Band gaps of crystals of space group Imm2: calculated values

The table lists the band gaps of 13 crystals of space group Imm2, calculated with r2SCAN in VASP 6.6.1. Structural relaxation was done separately, with PBE, prior to these calculations. The mean atomic mass is not a calculated result. It follows from the chemical formula.

| crystal | mean atomic mass (u) | band gap (eV) |
|---|---|---|
| Fe2CoNi2 | 57.6 | 0.000 |
| Al3SbAs2 | 58.8 | 1.412 |
| Ga2InAsP2 | 65.2 | 0.913 |
| TiTaN2 | 64.2 | 0.000 |
| BaHfAl2O6 | 46.6 | 4.392 |
| TiMo3N2 | 60.6 | 0.000 |
| LuYGaN3 | 62.6 | 1.630 |
| GaIn2As2P | 80.0 | 0.247 |
| Cd3TeSeS | 96.0 | 0.883 |
| Al2NiCu | 44.1 | 0.000 |
| LiAgPdO2 | 50.6 | 0.992 |
| Ga4InP5 | 54.9 | 1.655 |
| Ga7Sb4P3 | 76.3 | 0.296 |

The 3 crystals that contain aluminium have a mean band gap of 1.935 eV. The others average 0.662 eV. The mean atomic mass does not follow the band gap in any clear way here.